The values in the following table are the Poisson's ratio, volume per atom and formation energy of 6 crystals that contain sulfur. I obtained them from PBE+D3(BJ) calculations carried out in SIESTA.

| crystal | Poisson's ratio | volume per atom (Å³) | formation energy (eV/atom) |
|---|---|---|---|
| Zn3Hg3Te2Se3S (P31m) | 0.37 | 27.527 | -0.33 |
| MgZn3Te2S2 (P3m1) | 0.34 | 25.102 | -0.67 |
| Cd4S3O (P-43m) | 0.42 | 22.819 | -0.76 |
| ZnIn4HgS8 (F-43m) | 0.38 | 22.564 | -0.79 |
| Mg3Ag2S4 (P-43m) | 0.40 | 22.342 | -0.92 |
| Ge2SnSe3S3 (P31m) | 0.25 | 22.315 | -0.33 |

A higher formation energy mostly goes with a lower Poisson's ratio in this table. Compare Zn3Hg3Te2Se3S and MgZn3Te2S2. Although the formation energy of Zn3Hg3Te2Se3S (-0.33 eV/atom) is higher than that of MgZn3Te2S2 (-0.67 eV/atom), the Poisson's ratio of Zn3Hg3Te2Se3S (0.37) is higher than that of MgZn3Te2S2 (0.34).